The table lists 7 single layers that contain tellurium together with their band gap and energy above the bulk, calculated with PBE+D3(BJ) in Quantum ESPRESSO.

| crystal | band gap (eV) | energy above the bulk (J/m²) |
|---|---|---|
| GaTlTeSe | 0.00 | 0.4 |
| HgPbTe2 | 0.54 | 0.4 |
| CdPbTe2 | 1.01 | 0.3 |
| Ga2TeSe | 1.25 | 0.3 |
| ZnPbTe2 | 1.40 | 0.3 |
| Tl2GePbTe2 | 0.00 | 0.4 |
| As2TeC2 | 0.00 | 0.7 |

Crystals with a higher energy above the bulk tend to have a smaller band gap.